**Table of density, Young's modulus, bulk modulus and elastic constant C11 across crystals of space group R-3m that contain sulfur**

This memo covers 10 crystals of space group R-3m that contain sulfur. Their density, Young's modulus, bulk modulus and elastic constant C11 come from SevenNet-l3i5 calculations run in SevenNet 0.13.0 and are given in the table that follows.

```
crystal    density (g/cm³)  Young's modulus (GPa)  bulk modulus (GPa)  C11 (GPa)
BaHgS2               4.180                   8.54               24.12       24.9
Zr2TeS3              4.353                  44.92               37.65       55.6
Sn2SeS3              4.489                  45.07               32.59       56.2
Ge2TeS3              4.541                  45.52               41.65       62.0
TiSn3S8              3.888                  51.49               37.67       67.3
Sn5Te2S3             5.660                  46.60               49.60       70.3
GaPd3BiS2            8.200                  45.19               47.36       70.5
GeSb2S4              4.454                  28.58               27.39       83.5
GeSnS2               4.680                  73.05               58.99       93.7
Ge2SeS               4.931                  79.54               54.61       96.6
```

Of the crystals listed, Ge2SeS has the highest Young's modulus (79.54 GPa) and BaHgS2 has the lowest Young's modulus (8.54 GPa). The table shows a positive tendency between bulk modulus and Young's modulus. A higher bulk modulus mostly comes with a higher Young's modulus. When GaPd3BiS2 and TiSn3S8 are compared, the tendency is reversed: GaPd3BiS2 has the higher bulk modulus, 47.36 GPa against 37.67 GPa, yet its Young's modulus is lower, 45.19 GPa against 51.49 GPa.